**Crystals that contain zinc: band gaps**

Listed: 14 crystals that contain zinc, with their band gaps from HSEsol calculations in the unnamed plane-wave code. The geometries used here come from a relaxation with PBE. The mean atomic mass is not a calculated result. It follows from the formula.

| crystal | band gap (eV) | mean atomic mass (u) |
|---|---|---|
| ZnHg2SeS2 (P3m1) | 0.32 | 101.61 |
| Zn2Ge2As3P (C2) | 0.99 | 66.47 |
| Ca2ZnN2 (I4/mmm) | 1.63 | 34.71 |
| ZnGeP2 (I-42d) | 1.86 | 49.99 |
| ZnCdSnO4 (Pmma) | 1.96 | 51.50 |
| CdZnS2 (P3m1) | 2.20 | 60.48 |
| Zn2Cd3S5 (Cm) | 2.21 | 62.83 |
| Zn2NiO3 (P-3m1) | 2.70 | 39.57 |
| MgZn2O3 (P2/m) | 2.96 | 33.84 |
| ZnS (P6_3mc) | 3.11 | 48.72 |
| MgZn2O3 (P-3m1) | 3.40 | 33.84 |
| ScZnGaO4 (Imma) | 4.16 | 34.87 |
| TiZnO3 (Pna2_1) | 4.45 | 32.25 |
| MgZnSi2O6 (R3) | 6.23 | 24.18 |

Mean atomic mass and band gap mostly run opposite: a higher mean atomic mass usually means a smaller band gap. Zn2Cd3S5 and Ca2ZnN2 go against this. Zn2Cd3S5 has the higher mean atomic mass (62.83 u against 34.71 u), yet its band gap is larger: 2.21 eV against 1.63 eV. A further counterexample is ScZnGaO4 compared with MgZn2O3 (P2/m). Its mean atomic mass is higher (34.87 u against 33.84 u), and its band gap is nevertheless larger (4.16 eV against 2.96 eV). The largest band gap belongs to MgZnSi2O6, at 6.23 eV. The smallest belongs to ZnHg2SeS2, at 0.32 eV.

These calculations do not show whether all of these crystals can be made. Some of them exist only on paper.